### Density of states near the Fermi level, mean nearest-neighbour distance and maximum atomic spin moment of films that contain manganese

Density of states near the Fermi level, mean nearest-neighbour distance and maximum atomic spin moment, calculated with PBE in SIESTA, for 6 films that contain manganese. Values are below.

```
crystal	crystal structure	film	DOS within 0.2 eV of the Fermi level (states/eV per atom)	mean nearest-neighbour distance (Å)	max. spin moment of an atom (μB)
Mn2Fe3Ni5(101)	–	10 Å, Mn at the surface	0.75	2.456	3.48
MnNi3(111)	Cu3Au type	4.1 Å	1.11	2.445	3.68
MnAlNi2(110)	–	8 Å, Mn at the surface	0.62	2.438	3.74
MnSb4(110)	–	8 Å, Sb at the surface	0.55	2.754	3.98
Mn2Fe5Ni7(001)	–	9 Å, Mn at the surface	1.00	2.460	4.01
MnBiSb3(110)	–	8 Å, Bi at the surface	0.56	2.785	4.05
```

- The maximum atomic spin moment of MnBiSb3(110) is the largest here, 4.05 μB. That of Mn2Fe3Ni5(101) is the smallest, 3.48 μB.
- Sorting by maximum atomic spin moment roughly sorts by mean nearest-neighbour distance too. A larger maximum atomic spin moment mostly goes with a larger mean nearest-neighbour distance.
- MnAlNi2(110) and Mn2Fe3Ni5(101) go against this. Maximum atomic spin moment: 3.74 μB for MnAlNi2(110), 3.48 μB for Mn2Fe3Ni5(101). Mean nearest-neighbour distance: 2.438 Å for MnAlNi2(110), 2.456 Å for Mn2Fe3Ni5(101). So MnAlNi2(110) has the larger maximum atomic spin moment but the smaller mean nearest-neighbour distance.